Table of mean nearest-neighbour distance, surface energy and density of states near the Fermi level for films with (101) faces

This data set lists the mean nearest-neighbour distance, surface energy and density of states near the Fermi level of 12 films with (101) faces, all calculated with r2SCAN in the unnamed code.

```
crystal        crystal structure    film  mean nearest-neighbour distance (Å)  surface energy (J/m²)  DOS within 0.2 eV of the Fermi level (states/eV per atom)
Nb8Ru(101)                I4/mmm  12.3 Å                                2.683                  2.626                                                        0.9
Th2Ag(101)                I4/mcm   4.5 Å                                3.078                  1.226                                                        1.1
Sc2Sb(101)                P4/nmm  11.0 Å                                2.902                  1.544                                                        1.3
Zr2TaGe2(101)             P4/mbm   9.9 Å                                2.655                  2.295                                                        0.6
Ti2N(101)                 rutile   5.1 Å                                2.011                  2.631                                                        1.0
Zr2Ni(101)                I4/mcm  10.0 Å                                2.623                  1.863                                                        1.1
Ta3WMo2(101)              P4/mmm   6.1 Å                                2.647                  3.398                                                        0.8
V8Pt(101)                 I4/mmm  11.4 Å                                2.473                  2.846                                                        1.0
Th2Al(101)                I4/mcm  11.2 Å                                3.062                  1.303                                                        1.2
TiAu4(101)                  I4/m  10.1 Å                                2.736                  1.549                                                        0.6
Nb4Sn3(101)               I4/mmm  10.6 Å                                2.814                  1.811                                                        0.7
Cu2Ag3(101)               P4/nmm   8.4 Å                                2.632                  1.261                                                        0.3
```

The surface energy ranges from 1.226 J/m² for Th2Ag(101) up to 3.398 J/m² for Ta3WMo2(101). Looking at the mean nearest-neighbour distance and the surface energy side by side, one tends to fall as the other rises: a larger mean nearest-neighbour distance mostly comes with a lower surface energy.

Set against Cu2Ag3(101), Nb4Sn3(101) breaks the pattern: with 2.814 Å its mean nearest-neighbour distance is larger than the 2.632 Å of Cu2Ag3(101), but with 1.811 J/m² its surface energy is higher than the 1.261 J/m² of Cu2Ag3(101). A close match in mean nearest-neighbour distance does not imply a close match in surface energy, as the comparison of Zr2TaGe2(101) and Cu2Ag3(101) shows: their mean nearest-neighbour distances are 2.655 Å and 2.632 Å, their surface energies 2.295 J/m² and 1.261 J/m².